### Calculated lattice parameter a, density and band gap of crystals of space group I-42d

To get a feel for how such data can be read, we start from a table of 8 crystals of space group I-42d. Their lattice parameter a, density and band gap were calculated with PBE+D3 in SIESTA 5.4.2. The values of mean atomic mass are not outcomes of the calculations but follow from the formula of each crystal.

```
crystal,a (Å),mean atomic mass (u),density (g/cm³),band gap (eV)
MgZnO2,4.5822,30.42,4.143,2.058
LiGaTe2,6.3113,82.97,4.596,1.666
LiInTe2,6.4078,94.24,4.758,1.480
MgSnP2,5.9051,51.24,3.365,1.325
AlAgTe2,6.3930,97.51,5.261,1.318
MgSiP2,5.7478,28.58,2.258,1.314
GaAgTe2,6.3843,108.20,5.782,0.327
ZnSnAs2,5.8865,83.48,5.391,0.000
```

Reading down the column, we find that the lattice parameter a is largest for LiInTe2, at 6.4078 Å, and smallest for MgZnO2, at 4.5822 Å. As a rule of thumb for this table, a higher mean atomic mass mostly comes with a larger lattice parameter a, even if not every pair of crystals follows it. Not every pair follows the trend, however. GaAgTe2 has a higher mean atomic mass than LiInTe2, with 108.20 u compared with 94.24 u, but its lattice parameter a of 6.3843 Å is smaller than the 6.4078 Å of LiInTe2.